# Values of ionisation energy, surface energy and band gap for films with (111) faces

This table gives calculated ionisation energy, surface energy and band gap for 12 films with (111) faces. The calculations used r2SCAN and were run in GPAW.

```
crystal        crystal structure    film  ionisation energy (eV)  surface energy (J/m²)  band gap (eV)
Ca2Si(111)          antifluorite  12.4 Å                     2.9                  0.547           0.93
K2S(111)            antifluorite  17.2 Å                     3.3                  0.203           2.58
Ag2O(111)                  Pn-3m   8.1 Å                     5.2                  0.650           0.72
Cu2O(111)                  Pn-3m   4.9 Å                     5.3                  0.952           0.95
Cs2TeI6(111)               Fm-3m  13.4 Å                     6.0                  0.064           1.78
Cs2TeCl6(111)              Fm-3m  12.1 Å                     6.3                  0.075           2.97
K2PtBr6(111)               Fm-3m   5.8 Å                     6.6                  0.080           1.81
Cs2SnBr6(111)              Fm-3m   6.2 Å                     6.6                  0.079           2.26
Rb2PdCl6(111)              Fm-3m  22.8 Å                     7.0                  0.101           1.52
Rb2SnCl6(111)              Fm-3m  17.5 Å                     7.2                  0.082           3.18
CaF2(111)               fluorite  18.8 Å                     8.5                  0.474           7.63
CdF2(111)               fluorite   6.2 Å                     8.5                  0.468           4.01
```

Crystals with a larger band gap generally have a higher ionisation energy as well. The tendency does not hold for K2S(111) and Rb2PdCl6(111): K2S(111) has the larger band gap of the two, 2.58 eV against 1.52 eV, but its ionisation energy, 3.3 eV, is lower than that of Rb2PdCl6(111), 7.0 eV.